I calculated the elastic constant C13, elastic constant C33 and density of 12 crystals that contain germanium with PET-MAD-S 1.6, using UPET, and collect the results in the table below. Whether all of these crystals can be prepared is not addressed by calculations of this type, and several of them have so far been proposed only on paper.

| crystal | C13 (GPa) | C33 (GPa) | density (g/cm³) |
|---|---|---|---|
| HfGeO4 (I4_1/a) | 143 | 343 | 8.46 |
| GePbC2 (P3m1) | 54 | 307 | 8.35 |
| TiMoGe2 (P4mm) | 79 | 347 | 7.72 |
| ZnGeN2 (R-3m) | 86 | 433 | 7.26 |
| ZrHfGe2O8 (I-4) | 138 | 328 | 7.23 |
| CaCd3Ge (P4/nmm) | 36 | 90 | 6.29 |
| GeSn2C (P-4m2) | 61 | 123 | 6.14 |
| MgCdGe2O6 (R3) | 85 | 254 | 5.99 |
| Ge5SnTeSe5 (P3m1) | 23 | 25 | 5.51 |
| TiGeC2 (P6_3mc) | 109 | 246 | 4.77 |
| Si4Ge5C (R3m) | 43 | 192 | 4.14 |
| Li2GeN2 (I4/mmm) | 33 | 158 | 2.60 |

At 8.46 g/cm³, the density of HfGeO4 is the highest in the table. The lowest density, 2.60 g/cm³, belongs to Li2GeN2. On the whole, the elastic constant C33 rises with the density: where the density is higher, the elastic constant C33 is mostly higher too. I find a departure from this tendency in CaCd3Ge and TiGeC2. The density is 6.29 g/cm³ for CaCd3Ge and 4.77 g/cm³ for TiGeC2, so it is higher for CaCd3Ge, yet the elastic constant C33 of CaCd3Ge, 90 GPa, is lower than the 246 GPa of TiGeC2.